**Crystals of space group R-3m: formation energy, lattice parameter a, density and minimum optical phonon frequency**

What follows is a table of 9 crystals of space group R-3m together with their formation energy, lattice parameter a, density and minimum optical phonon frequency. The values are not measured but calculated, using rVV10 as implemented in VASP.

```
crystal     formation energy (eV/atom)   a (Å)  density (g/cm³)  min. optical phonon at Γ (cm⁻¹)
MgSc2Se4                        -1.342  4.1884              3.6                             23.4
MgAl2Se4                        -0.957  3.9400              3.8                             41.0
MgGa2Se4                        -0.747  3.9714              4.5                             35.0
HfGeN2                          -0.716  3.2787              8.8                           -150.9
ZrGeN2                          -0.676  3.3069              5.9                           -153.7
PbSb2Te2S2                      -0.352  4.2543              6.1                             30.5
Bi2Sb2S3                        -0.346  4.2025              6.3                             29.1
Sb2As2S3                        -0.081  3.9204              4.8                            -82.1
GeSnN2                           0.481  3.3557              6.7                           -148.2
```

The minimum optical phonon frequencies range from -153.7 cm⁻¹ for ZrGeN2 up to 41.0 cm⁻¹ for MgAl2Se4. The lattice parameter a and the minimum optical phonon frequency tend to go together: where the lattice parameter a is larger, the minimum optical phonon frequency is mostly higher as well. Compare Bi2Sb2S3 and MgAl2Se4. Although the lattice parameter a of Bi2Sb2S3 is larger (4.2025 Å against 3.9400 Å), its minimum optical phonon frequency (29.1 cm⁻¹) is lower than the 41.0 cm⁻¹ of MgAl2Se4. Averaged over the 3 crystals that contain germanium, the minimum optical phonon frequency comes to -150.9 cm⁻¹, compared with 12.8 cm⁻¹ for the remainder. MgAl2Se4, with a lattice parameter a of 3.9400 Å, and Sb2As2S3, with 3.9204 Å, are hardly to be told apart by this measure, but their minimum optical phonon frequencies, 41.0 cm⁻¹ and -82.1 cm⁻¹, are clearly different. Where a phonon frequency in the table carries a negative sign, it denotes an imaginary mode, and such a mode shows that the crystal is not stable in the given structure.